The table below collects the effective electron mass and band gap for 10 crystals that contain sodium, computed with PBE in Elk 10.4.9. For the structures, we used ones already relaxed with PBEsol, a separate method from the one used here. The mean atomic mass column isn't a calculated result, since it simply follows from the formula.

| crystal | electron mass (mₑ) | mean atomic mass (u) | band gap (eV) |
|---|---|---|---|
| Na2Te (antifluorite) | 0.216 | 57.86 | 2.114 |
| NaI (rock salt) | 0.265 | 74.95 | 3.742 |
| KNaI2 (R-3m) | 0.298 | 78.97 | 3.841 |
| NaLi3I4 (Pm-3m) | 0.300 | 68.93 | 4.173 |
| CsNaH2 (R-3m) | 0.509 | 39.48 | 2.185 |
| KNaZrN2 (P-4m2) | 0.530 | 36.27 | 1.525 |
| Na2Be3S4 (P-6m2) | 0.572 | 22.36 | 2.461 |
| Na3LiH4 (Pm-3m) | 0.643 | 9.99 | 3.586 |
| NaBrF (I4/mmm) | 0.686 | 40.63 | 0.913 |
| NaScO2 (R-3m) | 1.139 | 24.99 | 4.099 |

As a rough rule in this table, a larger effective electron mass goes along with a lower mean atomic mass, with some exceptions. Take KNaI2 and Na2Te, though. The effective electron mass of KNaI2 is larger, 0.298 mₑ to 0.216 mₑ, but its mean atomic mass, at 78.97 u, is higher than the 57.86 u of Na2Te.

If you put NaBrF next to KNaZrN2, you see the tendency fail again. The effective electron mass of NaBrF is larger (0.686 mₑ against 0.530 mₑ), but its mean atomic mass (40.63 u) is higher than that of KNaZrN2 (36.27 u). If we look down the effective electron mass column, NaScO2 has the largest effective electron mass, 1.139 mₑ, while Na2Te has the smallest effective electron mass, 0.216 mₑ.